Calculations with r2SCAN in the unnamed plane-wave code give the mean nearest-neighbour distance and Young's modulus of 13 crystals that contain nitrogen, collected in the table below.

| crystal | mean nearest-neighbour distance (Å) | Young's modulus (GPa) |
|---|---|---|
| YSc2InN4 (I4/mmm) | 2.3098 | 309.1 |
| YInN2 (P4/mmm) | 2.3947 | 274.1 |
| Nb4Si2CN (P-3m1) | 2.3146 | 263.1 |
| MgZr2BrN3 (P4/mmm) | 2.2391 | 182.6 |
| Al2GaN3 (Cmc2_1) | 1.8954 | 313.7 |
| Ga2InN3 (P6_3mc) | 1.9706 | 218.5 |
| YScInN3 (P3m1) | 2.3189 | 274.8 |
| PaN (rock salt) | 2.4732 | 259.4 |
| Sc3AlN4 (P-43m) | 2.0008 | 145.9 |
| LaSc3N4 (Cmmm) | 2.3133 | 285.9 |
| HfMo3N4 (P-6m2) | 2.1564 | 380.7 |
| Hf2WCN2 (P3m1) | 2.2279 | 443.8 |
| Sc6AsN5 (P31m) | 2.1327 | 109.3 |

Knowing the mean nearest-neighbour distance of a crystal here says little about its Young's modulus. Looking at Young's modulus alone, Hf2WCN2 leads with 443.8 GPa, and Sc6AsN5 trails with 109.3 GPa. Although MgZr2BrN3 and Hf2WCN2 share nearly the same mean nearest-neighbour distance (2.2391 Å and 2.2279 Å), they differ clearly in Young's modulus, with 182.6 GPa and 443.8 GPa.